# Crystals of space group P2_1: Debye temperature, lattice parameter b and lattice parameter c

The table lists the Debye temperature, lattice parameter b and lattice parameter c of 11 crystals of space group P2_1, which we calculate with PBEsol in the unnamed plane-wave code.

| crystal | elastic Debye temperature (K) | b (Å) | c (Å) |
|---|---|---|---|
| SiC | 796.1 | 5.81 | 4.7520 |
| ScNbO4 | 636.5 | 5.04 | 5.1940 |
| YNbO4 | 538.4 | 5.18 | 5.3362 |
| LuNbO4 | 478.4 | 5.15 | 5.3060 |
| Ru2SiGe | 456.9 | 4.76 | 4.7688 |
| SiGe | 430.1 | 6.82 | 5.7905 |
| ZnH4SN2 | 386.3 | 6.12 | 7.0737 |
| ZnH4SeN2 | 300.5 | 6.39 | 7.2138 |
| SiSn | 261.4 | 6.94 | 6.3288 |
| HfTiSe4 | 245.9 | 6.46 | 6.4769 |
| GeSn | 238.0 | 6.35 | 7.4577 |

Where the Debye temperature is higher, the lattice parameter c is usually smaller. An exception is YNbO4, whose Debye temperature of 538.4 K is higher than that of Ru2SiGe (456.9 K), while its lattice parameter c, 5.3362 Å, is larger than that of Ru2SiGe, 4.7688 Å. Averaged over the 3 crystals that contain niobium, the Debye temperature comes to 551.1 K, against 389.4 K for the rest.